# Table of volume per atom, density and formation energy for crystals of space group Cm

For 11 crystals of space group Cm, PBEsol calculations in Quantum ESPRESSO yield the volume per atom, density and formation energy shown in the table. The formula alone sets the mean atomic mass, so this column is not a calculated result.

| crystal | volume per atom (Å³) | density (g/cm³) | mean atomic mass (u) | formation energy (eV/atom) |
|---|---|---|---|---|
| GaInB2N4 | 9.270 | 5.87 | 33 | −0.33 |
| Sc3B5N8 | 9.325 | 3.35 | 19 | −1.16 |
| Ta3Nb3CN5 | 10.494 | 11.91 | 75 | −1.22 |
| Y2Sc3AlN6 | 11.838 | 4.95 | 35 | −1.77 |
| YScN2 | 12.752 | 5.27 | 40 | −1.94 |
| AlGa4P4N | 18.043 | 4.08 | 44 | −0.42 |
| MgZn3Hg2S6 | 21.649 | 5.20 | 68 | −0.69 |
| CdGeP2 | 22.764 | 4.50 | 62 | 0.05 |
| AlGa3Sb2As2 | 25.619 | 5.10 | 79 | −0.21 |
| GaInSbP | 26.663 | 5.25 | 84 | −0.16 |
| MgZnHg3Te5 | 32.984 | 6.69 | 133 | −0.30 |

The volume per atom ranges from 9.270 Å³ for GaInB2N4 up to 32.984 Å³ for MgZnHg3Te5. Crystals with a higher mean atomic mass mostly have a larger volume per atom as well. The trend fails for Ta3Nb3CN5 against AlGa4P4N: Ta3Nb3CN5 leads in mean atomic mass (75 u against 44 u), but its volume per atom is smaller (10.494 Å³ against 18.043 Å³). The 6 crystals that contain nitrogen have a mean volume per atom of 11.954 Å³, the others 25.936 Å³.